Calculated density of states near the Fermi level, volume per atom and formation energy for crystals that contain copper

For 10 crystals that contain copper, we calculated the density of states near the Fermi level, volume per atom and formation energy with PBEsol, using VASP. The results are collected in the following table. No calculation is involved in the mean atomic mass. It is fixed by the formula.

| crystal | mean atomic mass (u) | DOS within 0.2 eV of the Fermi level (states/eV per atom) | volume per atom (Å³) | formation energy (eV/atom) |
|---|---|---|---|---|
| InCuSn (I4mm) | 99 | 0.419 | 20.174 | 0.0819 |
| NiCuPdSb (Pmmm) | 88 | 0.687 | 14.166 | -0.1635 |
| TaCu3 (Cu3Au type) | 93 | 1.500 | 13.356 | 0.3671 |
| CuBiTe2 (P3m1) | 132 | 0.406 | 31.564 | 0.0495 |
| Cu6SiSn (Pmm2) | 66 | 0.243 | 12.749 | -0.0495 |
| Ti3Ga2Cu3B (Amm2) | 54 | 0.693 | 13.202 | -0.2037 |
| Mg3Cu5 (C222) | 49 | 0.313 | 13.877 | -0.0117 |
| YCu (CsCl type) | 76 | 0.582 | 20.064 | -0.2217 |
| ZnCuTe2 (P3m1) | 96 | 0.486 | 25.967 | -0.1640 |
| CuAuBiSb (P3m1) | 148 | 0.389 | 21.898 | -0.0175 |

The density of states near the Fermi level does not follow the formation energy in any clear way in this set.